## Crystals that contain silicon: formation energy and band gap

We calculated the formation energy and band gap of 6 crystals that contain silicon with PBE+SOC, using the unnamed plane-wave code, and collected the results in the table below.

| crystal | formation energy (eV/atom) | band gap (eV) |
|---|---|---|
| ZrSiC2 (P6_3mc) | -0.0352 | 0.684 |
| TaSiC2 (P6_3mc) | 0.0629 | 0.000 |
| SiGe (I-4m2) | 0.3205 | 0.000 |
| TiSiC2 (P6_3mc) | -0.1379 | 1.014 |
| Si3GeC2 (P3m1) | 0.2045 | 0.000 |
| HfSiC2 (P6_3mc) | -0.0796 | 1.003 |

On the whole, the band gap goes down as the formation energy goes up: where the formation energy is higher, the band gap is mostly smaller. The series TiSiC2 1.014 eV, ZrSiC2 0.684 eV, HfSiC2 1.003 eV differs in one element only, taken further down the same group each time. The band gap goes up at some steps and down at others.